### Crystals that contain silicon: density and mean nearest-neighbour distance

We look at the density and mean nearest-neighbour distance of 14 crystals that contain silicon. The numbers are calculated, not measured. The method is PBEsol+U, and the program is Quantum ESPRESSO.

```
crystal    structure  density (g/cm³)  mean nearest-neighbour distance (Å)
SiO2        P4_12_12            2.255                                 1.62
SiGeO4         F-43m            2.421                                 1.63
TiSiO4         F-43m            1.885                                 1.65
SnSiO4         F-43m            2.605                                 1.66
HfSiO4         F-43m            3.281                                 1.67
ZrSiO4         F-43m            2.181                                 1.68
LaTaSi2O8      I-4m2            5.936                                 1.74
SiO2        I4_1/amd            3.853                                 1.76
SiGeO4          Cmmm            5.285                                 1.81
MgSiO3           R3c            3.974                                 1.81
TiSiO4          Cmmm            4.242                                 1.82
SnSiO4          Cmmm            5.871                                 1.84
ZrSiO4          Cmmm            4.939                                 1.85
Zr3SiO8        P-43m            5.697                                 1.90
```

- Of all crystals in the table, Zr3SiO8 has the largest mean nearest-neighbour distance, at 1.90 Å. The smallest mean nearest-neighbour distance belongs to SiO2 (P4_12_12), at 1.62 Å.
- A larger mean nearest-neighbour distance usually means a higher density in this table. The link is a tendency, not an exact one.
- One exception is TiSiO4 (Cmmm) against LaTaSi2O8. TiSiO4 (Cmmm) has the larger mean nearest-neighbour distance (1.82 Å against 1.74 Å). Yet its density is lower: 4.242 g/cm³ against 5.936 g/cm³.
- We see the same break with TiSiO4 (F-43m) and SiO2 (P4_12_12). For TiSiO4 (F-43m), the mean nearest-neighbour distance is 1.65 Å. For SiO2 (P4_12_12), it is 1.62 Å. So TiSiO4 (F-43m) has the larger mean nearest-neighbour distance of the two. Still, its density is lower: 1.885 g/cm³ for TiSiO4 (F-43m) and 2.255 g/cm³ for SiO2 (P4_12_12).
- Down one group, in the series TiSiO4 (F-43m) 1.65 Å, ZrSiO4 (F-43m) 1.68 Å, HfSiO4 1.67 Å, the mean nearest-neighbour distance does not follow a single direction.